# Distance to the site's neighbours and change in volume per atom for a set of point defects in crystals that contain gold

The table lists 15 point defects in crystals that contain gold with their distance to the site's neighbours and change in volume per atom, all calculated with SevenNet-0 in SevenNet.

```
crystal      crystal structure                                              defect  mean distance to neighbours (Å)  change in volume (%)
InAgAu3                   P3m1                          Zn-doped, cell of 30 atoms                            3.037                -0.973
CuAuSn2                   P3m1                                            5.56% Bi                            2.935                 0.814
Au5Sn                      R32                          Fe-doped, cell of 24 atoms                            2.901                -2.759
AuPdSn2                  P-3m1                          Ge-doped, cell of 36 atoms                            2.894                 1.219
CuAu2Pd3Sn6              P-3m1                                            16.7% Ga                            2.874                 0.064
AuPd                      R-3m  6.25% Ag, +0.8% biaxial strain in the (0001) plane                            2.856                -0.001
GaAu                      Pnma                                            12.5% Pt                            2.808                -1.263
Cu5AuSn6                 P-3m1                                            16.7% Sb                            2.804                 0.342
Co2AuSn                   Pmmm     12.5% In, +1% biaxial strain in the (100) plane                            2.757                 0.609
InAuSb2                   P3m1                          Ga-doped, cell of 36 atoms                            2.727                 0.172
LiGaAu            half-Heusler                                            12.5% Cu                            2.644                -1.112
Ni2CuAuSn4                P2/m                          Co-doped, cell of 32 atoms                            2.592                -0.084
LaAuGe                  P6_3mc                                            12.5% Al                            2.558                -0.341
Al2Au             antifluorite                          Cu-doped, cell of 48 atoms                            2.519                -0.793
KAuF4                   I4/mcm                          Cl-doped, cell of 24 atoms                            2.249                 4.109
```

In this table the distance to the site's neighbours and the change in volume per atom show no clear relation. For Fe-doped Au5Sn the distance to the site's neighbours is 2.901 Å and the change in volume per atom -2.759 %. For Ge-doped AuPdSn2 the distance to the site's neighbours is about the same, 2.894 Å, but the change in volume per atom is 1.219 %.